The band gaps of 11 crystals of four elements were computed at the PBEsol+D3(BJ) level with GPAW. The table below collects the results. The crystal structures had been relaxed with r2SCAN before these calculations. The mean atomic mass was not a result of the calculations. It followed directly from the formula.

```
crystal      structure  mean atomic mass (u)  band gap (eV)
Cd4Te2SeS        P-42m                 102.0          0.363
Al2In4Sb3P3         Cm                  81.0          0.000
ZnGa4CdSe8          C2                  77.7          1.376
Ga6SbAsP4         C222                  61.6          0.757
Ag6SbAsO8          P23                  60.7          0.000
Cs3P2BrCl8        C2/m                  58.9          2.043
Na2SrGeS4        I-42m                  41.8          2.466
Cu2B2SeS3           C2                  40.5          1.669
Si4GeSn2C5        P3m1                  40.2          0.000
AlIn3B2N6           Cm                  39.8          0.000
CuCSN              R3m                  30.4          2.171
```

The 4 crystals that contain sulfur had a mean band gap of 1.667 eV, the others one of 0.597 eV. In these results, band gap and mean atomic mass did not appear to be related in any clear way. Measured band gaps are usually larger than those calculated with PBEsol+D3(BJ).